This file covers 11 crystals that contain oxygen. Their volume per atom and density of states near the Fermi level are results of calculations with PW91 in SIESTA 5.4.2, not measured values.

<table>
<tr><th>crystal</th><th>volume per atom (Å³)</th><th>DOS within 0.2 eV of the Fermi level (states/eV per atom)</th></tr>
<tr><td>NbO2 (rutile)</td><td>12.001</td><td>0.537</td></tr>
<tr><td>TaO2 (rutile)</td><td>11.952</td><td>0.422</td></tr>
<tr><td>MoPbO3 (cubic perovskite)</td><td>13.086</td><td>0.427</td></tr>
<tr><td>WMoO5 (I4mm)</td><td>17.854</td><td>0.406</td></tr>
<tr><td>SrMoO3 (cubic perovskite)</td><td>12.825</td><td>0.379</td></tr>
<tr><td>Ca2LiGaO4 (P4/mmm)</td><td>12.384</td><td>0.207</td></tr>
<tr><td>OsO2 (rutile)</td><td>10.904</td><td>0.494</td></tr>
<tr><td>Cs2SiPbO4 (P-3m1)</td><td>17.788</td><td>0.553</td></tr>
<tr><td>Ti4O5 (I4/m)</td><td>10.194</td><td>0.446</td></tr>
<tr><td>CaMoO3 (cubic perovskite)</td><td>12.414</td><td>0.370</td></tr>
<tr><td>Ba2NbBiO6 (P4/mmm)</td><td>16.414</td><td>0.108</td></tr>
</table>

The volume per atom does not follow the density of states near the Fermi level in any evident way within this set. The volume per atom ranges from 10.194 Å³ for Ti4O5 to 17.854 Å³ for WMoO5.

PW91 usually gives volumes slightly larger than measured, and so densities slightly too low.